Calculated mean nearest-neighbour distance, in-plane Young's modulus and band gap of single layers

The table summarizes PBE results from Quantum ESPRESSO 7.5 for the mean nearest-neighbour distance, in-plane Young's modulus and band gap of 17 single layers.

| crystal | mean nearest-neighbour distance (Å) | in-plane Young's modulus (N/m) | band gap (eV) |
|---|---|---|---|
| SnPbI4 | 3.23 | 14.0 | 2.118 |
| SnCl2 | 2.89 | 16.0 | 2.379 |
| PbCl2 | 2.94 | 16.1 | 3.071 |
| CdBr2 | 2.82 | 22.1 | 3.206 |
| MnCl2 | 2.55 | 30.4 | 1.840 |
| Pb2SeS | 2.76 | 34.0 | 1.438 |
| MgCl2 | 2.53 | 36.1 | 5.981 |
| Ge | 2.37 | 50.7 | 0.000 |
| GaTe | 2.59 | 54.4 | 1.409 |
| PtSe2 | 2.53 | 66.5 | 1.380 |
| Al2SeS | 2.40 | 73.5 | 2.029 |
| NbSe2 | 2.61 | 77.9 | 0.000 |
| ReTeS | 2.52 | 80.9 | 0.000 |
| TaSe2 | 2.61 | 86.7 | 0.000 |
| GaN | 1.85 | 109.6 | 2.172 |
| Hf2BrN2Cl | 2.37 | 127.9 | 2.243 |
| PtO2 | 2.05 | 134.2 | 1.661 |

There is a general trend for the in-plane Young's modulus to be lower where the mean nearest-neighbour distance is larger. Still, there are departures from the trend, such as TaSe2 and Ge. Here TaSe2 has the larger mean nearest-neighbour distance, at 2.61 Å against 2.37 Å, while its in-plane Young's modulus is higher, at 86.7 N/m against 50.7 N/m. Although Al2SeS and Hf2BrN2Cl are almost identical in mean nearest-neighbour distance (2.40 Å versus 2.37 Å), they differ noticeably in in-plane Young's modulus (73.5 N/m versus 127.9 N/m).